The following table holds calculated density, Young's modulus, Debye temperature and band gap for 12 crystals that contain sulfur. The calculations used PBEsol and were run in the unnamed plane-wave code.

| crystal | structure | density (g/cm³) | Young's modulus (GPa) | elastic Debye temperature (K) | band gap (eV) |
|---|---|---|---|---|---|
| PbSnS2 | P4/mmm | 6.54 | 81.96 | 252 | 0.000 |
| Ga2CuAgTe2SeS | P1 | 5.73 | 60.47 | 229 | 0.222 |
| ZnAg2SnSe3S | Cm | 5.62 | 45.38 | 198 | 0.000 |
| Cd3TeSeS | Imm2 | 5.53 | 41.46 | 181 | 0.444 |
| Nb3S4 | P6_3/m | 5.13 | 140.18 | 408 | 0.000 |
| Cu3AsSeS3 | R3m | 4.92 | 68.01 | 285 | 0.000 |
| Ga2Cu2SeS3 | C2 | 4.82 | 94.79 | 342 | 0.629 |
| Y2S3 | P-3m1 | 4.03 | 50.32 | 253 | 1.607 |
| Zn3BeS4 | P-43m | 3.88 | 103.88 | 409 | 2.770 |
| Al2TeSeS | Cc | 3.69 | 44.69 | 247 | 2.461 |
| Mg4CdSe4S | Imm2 | 3.59 | 42.10 | 236 | 2.050 |
| Li2ZnSiS4 | Pmn2_1 | 2.58 | 51.32 | 343 | 2.833 |

As a tendency, the band gap is smaller in those crystals whose density is higher. Ga2CuAgTe2SeS and Nb3S4 go against this tendency: Ga2CuAgTe2SeS has the higher density of the two (5.73 g/cm³ against 5.13 g/cm³), yet its band gap, 0.222 eV, is larger than that of Nb3S4, 0.000 eV.